Mean nearest-neighbour distance and ionisation energy for a set of films that contain tin

The table below lists the mean nearest-neighbour distance and ionisation energy of 14 films that contain tin. All values were calculated with PBEsol in GPAW 26.7.0.

| crystal | crystal structure | film | mean nearest-neighbour distance (Å) | ionisation energy (eV) |
|---|---|---|---|---|
| SnPbTe2(110) | P4/mmm | 6.4 Å | 2.93 | 4.135 |
| SnSe(001) | rock salt | 8.9 Å | 2.87 | 4.074 |
| Ge3SnTe4(010) | Cm | 4.2 Å | 2.79 | 4.399 |
| Sn2PbSe3(11-20) | P-3m1 | 4.2 Å | 2.75 | 4.723 |
| SnPbSeS(11-20) | R3m | 10.5 Å | 2.68 | 4.325 |
| CdSnAs2(110) | I-42d | 6.5 Å | 2.59 | 4.984 |
| Na4SnS4(001) | P-42_1c | 3.5 Å | 2.56 | 5.647 |
| Ge2SnSe3(11-20) | P3m1 | 6.0 Å | 2.53 | 4.603 |
| CdSnP2(11-20) | P3m1 | 8.3 Å | 2.47 | 5.129 |
| HfSnO4(010) | Cmmm | 6.8 Å | 2.00 | 7.591 |
| SnO2(0001) | P3_221 | 10.4 Å | 1.94 | 7.361 |
| Zn2GeSn2O8(100) | C2/m | 10.4 Å | 1.94 | 7.304 |
| SnSiO4(010) | Cmmm | 6.4 Å | 1.85 | 7.571 |
| GeSnO4(001) | P-42_1m | 6.1 Å | 1.83 | 7.884 |

The highest ionisation energy in the table belongs to GeSnO4(001), with 7.884 eV, and the lowest ionisation energy to SnSe(001), with 4.074 eV. In most cases, a larger mean nearest-neighbour distance goes together with a lower ionisation energy. The trend does not hold for CdSnAs2(110) and Ge2SnSe3(11-20). Although CdSnAs2(110) has the larger mean nearest-neighbour distance of the two (2.59 Å against 2.53 Å), its ionisation energy is higher than that of Ge2SnSe3(11-20) (4.984 eV against 4.603 eV).